The table below lists the layer spacing, energy above the bulk, net spin moment per atom and mean nearest-neighbour distance I have calculated so far for 11 sheets that contain oxygen, using rev-vdW-DF2 in VASP 6.6.1.

| crystal | form | layer spacing (Å) | energy above the bulk (J/m²) | net moment per atom (μB) | mean nearest-neighbour distance (Å) |
|---|---|---|---|---|---|
| NiCl2O8 | 2 layers | 7.353 | 0.1 | 0.2 | 1.51 |
| VCrCl2O2 | 2 layers | 7.780 | 0.2 | 0.8 | 2.09 |
| VClO | 2 layers | 7.856 | 0.2 | 0.7 | 2.08 |
| CrAlCl2O2 | 2 layers | 7.798 | 0.2 | 0.5 | 2.06 |
| CrClO | 2 layers | 7.773 | 0.2 | 1.0 | 2.09 |
| CoI2O8 | 2 layers | 6.966 | 0.2 | 0.1 | 1.83 |
| FeClO | 2 layers | 7.828 | 0.2 | 1.3 | 2.05 |
| CrBrO | 2 layers | 8.265 | 0.2 | 1.0 | 2.14 |
| NiPO3 | 2 layers | 5.177 | 0.4 | 0.4 | 1.67 |
| CoO2 | 3 layers | 4.224 | 0.4 | 0.3 | 1.87 |
| NbFeSe2O2 | 2 layers | 5.702 | 0.4 | 0.5 | 2.14 |

Broadly, a crystal with a larger net spin moment per atom also has a larger layer spacing in these results. I note an exception in CrClO compared with VClO: its net spin moment per atom is larger (1.0 μB versus 0.7 μB), while its layer spacing is smaller (7.773 Å versus 7.856 Å). Averaged over the 4 crystals that contain chromium, the net spin moment per atom is 0.8 μB. For the rest it is 0.5 μB.